Films that contain selenium: electron affinity, band gap and ionisation energy

GPAW calculations with r2SCAN provided the electron affinity, band gap and ionisation energy of the 10 films that contain selenium in the table.

```
crystal          crystal structure    film  electron affinity (eV)  band gap (eV)  ionisation energy (eV)
GaTlSe2(100)                I4/mcm  11.9 Å                    4.99          1.012                    6.00
ZrSe2(100)                  Pca2_1   6.7 Å                    3.36          1.119                    4.48
Tl3AsSe3(11-20)                R3m   9.8 Å                    3.36          1.478                    4.84
Pb5Se2S3(010)                 Immm  12.2 Å                    3.09          1.528                    4.62
BaSe2(010)                    C2/c   4.8 Å                    3.83          1.623                    5.45
ZnSe(10-10)                 P6_3mc  10.4 Å                    3.88          1.932                    5.82
CdHgSeS(11-20)                P3m1   4.2 Å                    3.89          2.121                    6.02
Zn3SeS2(010)                  Imm2  17.3 Å                    3.57          2.454                    6.02
Zn3Se2S(100)                Cmc2_1  17.6 Å                    3.63          2.481                    6.11
MgZn2Se3(11-20)               P3m1   8.1 Å                    3.43          2.705                    6.13
```

Crystals with a higher ionisation energy generally have a larger band gap as well. GaTlSe2(100) and Pb5Se2S3(010) are one exception. GaTlSe2(100) has the higher ionisation energy of the two, 6.00 eV compared with 4.62 eV, while its band gap, 1.012 eV, is smaller than that of Pb5Se2S3(010), 1.528 eV. The 4 crystals in the table that contain zinc differ in mean band gap from the others: 2.393 eV compared with 1.480 eV.